### Crystals with the cubic Laves structure: calculated elastic constant C12 and mean nearest-neighbour distance

We calculated the elastic constant C12 and mean nearest-neighbour distance of 8 crystals with the cubic Laves structure with SevenNet-0 in SevenNet, and the table collects the results.

```json
[
  {"crystal": "ScAl2", "C12 (GPa)": 68.39, "mean nearest-neighbour distance (Å)": 2.837},
  {"crystal": "NaSb2", "C12 (GPa)": 35.30, "mean nearest-neighbour distance (Å)": 3.366},
  {"crystal": "NaAs2", "C12 (GPa)": 47.66, "mean nearest-neighbour distance (Å)": 3.048},
  {"crystal": "NaBi2", "C12 (GPa)": 24.92, "mean nearest-neighbour distance (Å)": 3.516},
  {"crystal": "ThNi2", "C12 (GPa)": 121.27, "mean nearest-neighbour distance (Å)": 2.734},
  {"crystal": "GdCd2", "C12 (GPa)": 34.71, "mean nearest-neighbour distance (Å)": 3.145},
  {"crystal": "LaAl2", "C12 (GPa)": 52.18, "mean nearest-neighbour distance (Å)": 3.045},
  {"crystal": "KSn2", "C12 (GPa)": 26.01, "mean nearest-neighbour distance (Å)": 3.447}
]
```

The mean nearest-neighbour distance ranges from 2.734 Å for ThNi2 to 3.516 Å for NaBi2. Comparing any two crystals, the one with the higher elastic constant C12 usually has the smaller mean nearest-neighbour distance. For NaSb2 and GdCd2, the elastic constant C12 is 35.30 GPa and 34.71 GPa, and the mean nearest-neighbour distance is 3.366 Å and 3.145 Å. Here the crystal with the higher elastic constant C12 has the larger mean nearest-neighbour distance, against the tendency. Along NaAs2 3.048 Å, NaSb2 3.366 Å, NaBi2 3.516 Å, where one element is replaced by the next in its group, the mean nearest-neighbour distance grows step by step.